Table: band gaps of crystals of space group P3m1 that contain selenium

We look at 18 crystals of space group P3m1 that contain selenium. Their band gaps were calculated with PBEsol. The code was FLEUR. Before these calculations, the structures had been relaxed with r2SCAN. The mean atomic mass does not depend on the method. It follows from the formula.

```
crystal      mean atomic mass (u)  band gap (eV)
Cd4TeSe2S                      96            0.0
Hg4SeS3                       122            0.0
Zn2CdSe2S                      72            1.0
Mg4Se3S                        46            2.6
Zn2BeTeSe2                     71            1.2
Zn3CdTe2Se2                    90            0.0
CdPbTeSe                      132            0.7
Cd2HgTe2Se                    127            0.0
CdPbSe2                       119            0.9
CdPbSeS                       108            0.5
Zn2BeSe2S                      55            1.8
Mg2TeSe                        64            1.7
Zn2CdTeSe2                     88            0.0
Hg2SeS                        128            0.0
Cd3Hg3SeS5                     98            0.0
ZnCdSe2                        84            0.6
Cd4SeS3                        78            0.7
MgZn3Te2Se2                    79            0.4
```

- Group the crystals. 3 of them contain magnesium, with a mean band gap of 1.6 eV. The others give a mean of 0.5 eV.
- Crystals with a higher mean atomic mass mostly have a smaller band gap.
- Compare CdPbTeSe with Zn3CdTe2Se2. CdPbTeSe has the higher mean atomic mass: 132 u against 90 u. Its band gap is larger, though: 0.7 eV against 0.0 eV.